## Calculated formation energy and density of states near the Fermi level of crystals that contain hafnium

The table below lists the formation energy and density of states near the Fermi level of 10 crystals that contain hafnium, all calculated with PBEsol in VASP 6.6.1.

| crystal | structure | formation energy (eV/atom) | DOS within 0.2 eV of the Fermi level (states/eV per atom) |
|---|---|---|---|
| BaHfCuO4 | I4mm | -2.38 | 0.102 |
| Hf2GaAgO6 | P4/mmm | -2.05 | 0.440 |
| Zr2Hf3N5 | I4/mmm | -1.98 | 0.313 |
| HfTiSiN | R3m | -1.19 | 0.549 |
| HfCrN2 | Pmm2 | -1.09 | 0.222 |
| Hf5As4C | R-3m | -0.93 | 0.375 |
| HfTiCuP3 | Pmm2 | -0.79 | 0.421 |
| Zr2Hf3Si4N | R3m | -0.78 | 0.442 |
| ZrHfGeSe6 | P3m1 | -0.69 | 0.374 |
| Hf2MoSi6 | I4/mmm | -0.49 | 0.365 |

- Of all the crystals in the table, HfTiSiN has the highest density of states near the Fermi level, 0.549 states/eV per atom, and BaHfCuO4 the lowest, 0.102 states/eV per atom.
- In this table, the formation energy and the density of states near the Fermi level show no clear relation to each other.
- Of the crystals in the table, 3 contain silicon. Their mean density of states near the Fermi level is 0.452 states/eV per atom, while that of the others is 0.321 states/eV per atom.